Calculated values of ionisation energy, band gap and electron affinity for films that contain oxygen

Calculations with HSE06 in the unnamed code supply the ionisation energy, band gap and electron affinity of 10 films that contain oxygen, and the table collects the results. The structures used here were not relaxed with the same method but had been relaxed beforehand with PBE.

```
crystal          crystal structure                    film  ionisation energy (eV)  band gap (eV)  electron affinity (eV)
Al2O3(100)                    Pbcn                  14.2 Å                     7.2           5.67                   1.567
KBrO3(11-20)                   R3m                  18.1 Å                     7.3           5.58                   1.733
Li2TiCoO4(010)                C2/m                   5.9 Å                     6.3           3.74                   2.608
MgWO4(010)                    P2/c                  11.5 Å                     8.1           4.96                   3.165
Mg2TiGeO6(0001)                  –  9 Å, Ge at the surface                     8.3           5.08                   3.226
InCuO2(11-20)                 R-3m                   6.7 Å                     5.4           1.44                   3.965
PbSbClO2(100)                 Cmcm                   8.5 Å                     6.4           2.13                   4.235
SiO2(110)                   C222_1                  13.2 Å                     7.6           3.17                   4.431
HfSnO4(010)                   Cmmm                   6.9 Å                     8.8           4.23                   4.540
MgSnO3(11-20)                  R-3                   8.0 Å                     7.8           2.80                   5.041
```

The band gap ranges from 1.44 eV for InCuO2(11-20) up to 5.67 eV for Al2O3(100), so these two crystals mark the smallest and the largest band gap in the table. On the whole, the band gap and the electron affinity move in opposite directions: where the band gap is larger, the electron affinity is mostly smaller, with some exceptions. Compare HfSnO4(010) with InCuO2(11-20): HfSnO4(010) has the larger band gap, 4.23 eV against 1.44 eV, while its electron affinity of 4.540 eV is larger than the 3.965 eV of InCuO2(11-20). A further exception is Mg2TiGeO6(0001): its band gap of 5.08 eV is larger than the 3.74 eV of Li2TiCoO4(010), yet its electron affinity, 3.226 eV, is larger than that of Li2TiCoO4(010), 2.608 eV.